Computed outward shift of the neighbours, maximum shift of a host atom and defect formation energy of selected aluminium vacancies

This table contains calculated values of outward shift of the neighbours, maximum shift of a host atom and defect formation energy for 9 aluminium vacancies. All calculations were done in SevenNet using SevenNet-0+D3(BJ).

| crystal | crystal structure | defect | mean outward shift of neighbours (Å) | max. shift of a host atom (Å) | defect formation energy (eV) |
|---|---|---|---|---|---|
| YScAl2In2N6 | P3m1 | Al vacancy (site 2 of 2), cell of 35 atoms | 0.171 | 0.2 | 5.8 |
| Al4C3 | R-3m | Al vacancy (1-fold site), cell of 48 atoms | 0.153 | 0.2 | 4.2 |
| AlInO3 | P6_3/mmc | Al vacancy, cell of 29 atoms | 0.213 | 0.3 | 11.5 |
| Al5InAs6 | P3m1 | Al vacancy (site 3 of 5), cell of 47 atoms | -0.260 | 0.3 | 2.5 |
| Al2SbAs | P3m1 | Al vacancy (next to 1 As and 3 Sb), cell of 35 atoms | -0.306 | 0.4 | 1.1 |
| Al2GaP3 | P3m1 | Al vacancy (site 1 of 2), cell of 23 atoms | -0.307 | 0.4 | 3.4 |
| Al2SbP | R3m | Al vacancy (next to 1 P and 3 Sb), cell of 27 atoms | -0.333 | 0.4 | 0.9 |
| Al2In3P5 | Imm2 | Al vacancy, cell of 29 atoms | -0.288 | 0.4 | 3.5 |
| Al5Ga3Sb4P4 | R3m | Al vacancy (site 3 of 5), cell of 47 atoms | -0.464 | 2.0 | 1.9 |

The Al vacancy in AlInO3 has the highest defect formation energy (11.5 eV) and the Al vacancy in Al2SbP the lowest (0.9 eV). Crystals with a higher defect formation energy mostly also have a larger outward shift of the neighbours. The trend is broken by the Al vacancy in Al2GaP3 and the Al vacancy in Al5InAs6. With 3.4 eV, the Al vacancy in Al2GaP3 has a higher defect formation energy than the Al vacancy in Al5InAs6 with 2.5 eV, but the outward shift of the neighbours of the Al vacancy in Al2GaP3 (-0.307 Å) is smaller than that of the Al vacancy in Al5InAs6 (-0.260 Å). Of the crystals in the table, 3 contain antimony. Their mean defect formation energy is 1.3 eV, while that of the others is 5.2 eV.

The defect energies refer to neutral defects, with atoms exchanged with the pure elements.